### Computed bulk modulus, transverse speed of sound and Poisson's ratio of crystals that contain gallium

Below are the bulk modulus, transverse speed of sound and Poisson's ratio of 17 crystals that contain gallium. All values were calculated at the PET-OMat-S+D3(BJ) level with UPET.

```
crystal             bulk modulus (GPa)  transverse speed of sound (km/s)  Poisson's ratio
ScAl2Ga2N5 (P1)                  220.6                               5.3           0.2198
Ga3InN4 (P-4m2)                  159.6                               3.8           0.2644
ScAl2GaIn2N6 (Cm)                155.7                               3.7           0.3016
AlGa3Ru2 (C2)                    172.3                               3.2           0.2838
Ga3AlAs4 (P-43m)                  68.0                               2.9           0.2554
AlGa4As5 (I-4)                    67.7                               2.8           0.2547
GaIn5P6 (P3m1)                    67.3                               2.6           0.2965
Ga2CdSiAs4 (I-42m)                64.9                               2.6           0.2787
TaGaC2 (P6_3mc)                  158.8                               2.5           0.3520
Ga7Sb3As4 (R3m)                   57.2                               2.5           0.2619
LiGa2AgS4 (I-42m)                 59.9                               2.4           0.3328
Al2GaInSb2As2 (Pm)                53.5                               2.4           0.2835
Al3GaIn2Sb6 (C2)                  47.5                               2.2           0.2830
GaInS3 (Cc)                       31.1                               2.2           0.2475
Ga2InSb3 (C222)                   46.2                               2.1           0.2834
GaIn4Sb3As2 (Cm)                  47.3                               2.0           0.2953
GaAuTe2 (I-42d)                   52.6                               1.6           0.3369
```

Crystals with a higher bulk modulus tend to have a higher transverse speed of sound as well, although the trend is not strict. One departure from the trend: GaAuTe2 has a higher bulk modulus than GaInS3 (52.6 GPa versus 31.1 GPa), while its transverse speed of sound is lower (1.6 km/s versus 2.2 km/s). A mean bulk modulus of 178.6 GPa is found for the 3 crystals that contain nitrogen, compared with 71.0 GPa for the remainder. The highest bulk modulus in the table belongs to ScAl2Ga2N5 (220.6 GPa), and the lowest to GaInS3 (31.1 GPa).